Table of gap between filled and empty levels and maximum atomic spin moment for point defects in crystals that contain nitrogen

This entry gives gap between filled and empty levels and maximum atomic spin moment for 10 point defects in crystals that contain nitrogen. The values come from r2SCAN calculations in GPAW.

\begin{tabular}{lrrrr}
\hline
crystal & crystal structure & defect & gap between filled and empty levels (eV) & max. spin moment of an atom (μB) \\
\hline
Si3N4 & I-43d & Al-doped, cell of 28 atoms & 0.00 & 0.0 \\
HfGe5N8 & I-4 & Sb-doped, cell of 28 atoms & 0.00 & 0.1 \\
Al2PN & Cm & O-doped, cell of 36 atoms & 0.00 & 0.1 \\
Ge2SiN4 & I-42d & Sb-doped, cell of 28 atoms & 0.00 & 0.2 \\
KNa2BN2 & I4/mmm & Pb-doped, cell of 30 atoms & 0.57 & 0.2 \\
Si2GeN4 & Pm & Sb-doped, cell of 28 atoms & 0.84 & 0.2 \\
YSc3Al2N6 & Cm & 8.33\% C & 0.82 & 0.2 \\
Si5GeN8 & I-4 & N vacancy (next to 3 Si), cell of 27 atoms & 0.76 & 0.2 \\
BN & – & 6.25\% Si, sheet & 2.35 & 0.3 \\
BaSi6N8O & Imm2 & V-doped, cell of 32 atoms & 1.02 & 0.9 \\
\hline
\end{tabular}

The maximum atomic spin moment follows the gap between filled and empty levels in most cases. A larger gap between filled and empty levels tends to mean a larger maximum atomic spin moment. BN with 6.25% Si goes against this: its gap between filled and empty levels is larger than that of V-doped BaSi6N8O (2.35 eV against 1.02 eV), yet its maximum atomic spin moment is smaller (0.3 μB against 0.9 μB).